Calculated elastic constant C13 and lattice parameter a of crystals of space group P4/nmm that contain nitrogen

The following table collects elastic constant C13 and lattice parameter a for 7 crystals of space group P4/nmm that contain nitrogen. These are calculated values, obtained with r2SCAN using the unnamed plane-wave code.

| crystal | C13 (GPa) | a (Å) |
|---|---|---|
| TaVN | 181.3 | 3.0504 |
| TaNbN | 191.5 | 3.1301 |
| ZrVN | 129.5 | 3.2315 |
| HfNbN | 153.5 | 3.2858 |
| LaMgBN | 38.0 | 3.8635 |
| ThBrN | 24.8 | 4.0715 |
| ThNCl | 60.6 | 4.0886 |

Crystals with a higher elastic constant C13 tend to have a smaller lattice parameter a. TaNbN and TaVN are one example that goes against this tendency. TaNbN has the higher elastic constant C13 (191.5 GPa against 181.3 GPa), but its lattice parameter a is larger: 3.1301 Å against 3.0504 Å.